The following table collects formation energy, density and volume per atom for 7 crystals of three elements. These are calculated values, obtained with PET-OMAD-S using UPET 0.3.1. The mean atomic mass follows from the formula alone, so it is not among the calculated results.

| crystal | structure | formation energy (eV/atom) | mean atomic mass (u) | density (g/cm³) | volume per atom (Å³) |
|---|---|---|---|---|---|
| HfTa3N4 | R-3m | -1.30 | 97 | 15.155 | 10.6 |
| Al3Sb2P | I4/mmm | -0.04 | 59 | 4.740 | 20.8 |
| Y3Si2Cl | P-3m1 | -1.03 | 60 | 4.192 | 23.7 |
| YCdPb | half-Heusler | -0.22 | 136 | 8.107 | 27.9 |
| CaPd2As2 | I4/mmm | -0.76 | 81 | 7.188 | 18.6 |
| AlIn2P3 | I-4m2 | -0.31 | 58 | 4.097 | 23.6 |
| TaAl2W | P4/mmm | -0.05 | 105 | 11.061 | 15.7 |

Of all the crystals listed, Al3Sb2P has the highest formation energy, at -0.04 eV/atom. The lowest formation energy belongs to HfTa3N4, at -1.30 eV/atom. If we compare the formation energy with the volume per atom, no clear pattern appears in this set of crystals. On average, the formation energy is -0.13 eV/atom for the 3 crystals that contain aluminium and -0.83 eV/atom for the rest.